### Effective hole mass and effective electron mass in a set of crystals of three elements

We calculated the effective hole mass and effective electron mass of 9 crystals of three elements with vdW-DF-cx, using SIESTA 5.4.2, and the results are collected in the table. Before these calculations, the structures had been relaxed with a different method, r2SCAN. The mean atomic mass in the table is taken from the formula rather than from the calculations.

```
crystal	structure	hole mass (mₑ)	mean atomic mass (u)	electron mass (mₑ)
Cd5HgTe6	P31m	0.13	127.4	0.04
GaInP2	P3m1	0.19	61.6	0.09
TlCu7O4	C2/m	0.45	59.4	0.21
Al3SbAs2	P3m1	0.28	58.8	0.33
ZnSnO3	R32	1.65	46.4	0.19
NaCu7O4	C2/m	1.04	44.3	1.46
NaSbO2	C2/c	0.90	44.2	0.42
MgZn5O6	C222	0.57	37.3	0.19
YAlO3	Imma	0.99	32.8	0.76
```

The effective electron mass spans from 0.04 mₑ for Cd5HgTe6 up to 1.46 mₑ for NaCu7O4. The mean atomic mass and the effective electron mass tend to run against each other. Where the mean atomic mass is higher, the effective electron mass is mostly smaller. Al3SbAs2 does not fit this tendency: its mean atomic mass is higher than that of MgZn5O6 (58.8 u against 37.3 u), yet its effective electron mass is larger (0.33 mₑ against 0.19 mₑ).